The table below lists the density of states near the Fermi level and lattice parameter a of 6 crystals with the bcc structure, all calculated with vdW-DF-cx in SIESTA.

\begin{tabular}{lrr}
\hline
crystal & DOS within 0.2 eV of the Fermi level (states/eV per atom) & a (Å) \\
\hline
Cu & 0.3 & 2.842 \\
W & 0.5 & 3.167 \\
Ti & 2.2 & 3.226 \\
Ta & 1.3 & 3.290 \\
Cd & 0.4 & 3.513 \\
In & 0.5 & 3.771 \\
\hline
\end{tabular}

If we sort by density of states near the Fermi level, Ti comes out on top with 2.2 states/eV per atom and Cu ends up last with 0.3 states/eV per atom. In this set of crystals, knowing the lattice parameter a tells us little about the density of states near the Fermi level.